**Table of layer spacing and mean nearest-neighbour distance for sheets that contain antimony**

Calculations with PET-MAD-S 1.6+D3(BJ), run in UPET, provide the layer spacing and mean nearest-neighbour distance of the 15 sheets that contain antimony below.

| crystal | form | layer spacing (Å) | mean nearest-neighbour distance (Å) |
|---|---|---|---|
| BiSbTeSe2 | turned 180°, Se over Se | 10.82 | 2.89 |
| Bi5SbTe9 | 2 layers | 10.60 | 3.06 |
| BiSb3Te6 | 2 layers | 10.55 | 3.01 |
| BiSb5Te9 | 2 layers | 10.53 | 3.02 |
| Bi2SbAsTe5Se | 2 layers | 10.28 | 2.94 |
| In2BiSbTe6 | 2 layers | 10.15 | 2.96 |
| ScSbTe2Se | 3 layers | 10.05 | 2.84 |
| BiSb3Te3Se3 | 2 layers | 10.03 | 2.86 |
| Sb4Te3Se2S | 3 layers | 9.98 | 2.87 |
| GaSbSe2S | parallel, Se over S | 9.94 | 2.62 |
| Bi2Sb4Te3Se6 | 2 layers | 9.83 | 2.86 |
| SbAsTeSe2 | turned 180°, Se over Te | 9.65 | 2.77 |
| Bi3SbTeSe3S2 | 2 layers | 9.63 | 2.82 |
| BiSbSe3 | 2 layers | 9.62 | 2.85 |
| Sb4Se3S3 | 3 layers | 9.57 | 2.73 |

The table shows a tendency for the layer spacing to be larger when the mean nearest-neighbour distance is larger. BiSbSe3 runs against this trend. Its mean nearest-neighbour distance is larger than that of GaSbSe2S (2.85 Å against 2.62 Å), yet its layer spacing is smaller (9.62 Å against 9.94 Å).

BiSb5Te9 and BiSbTeSe2 also break the tendency. The mean nearest-neighbour distance of BiSb5Te9 is larger (3.02 Å against 2.89 Å), but its layer spacing is smaller, at 10.53 Å against 10.82 Å. No crystal here exceeds Bi5SbTe9 in mean nearest-neighbour distance (3.06 Å), and none falls below GaSbSe2S (2.62 Å).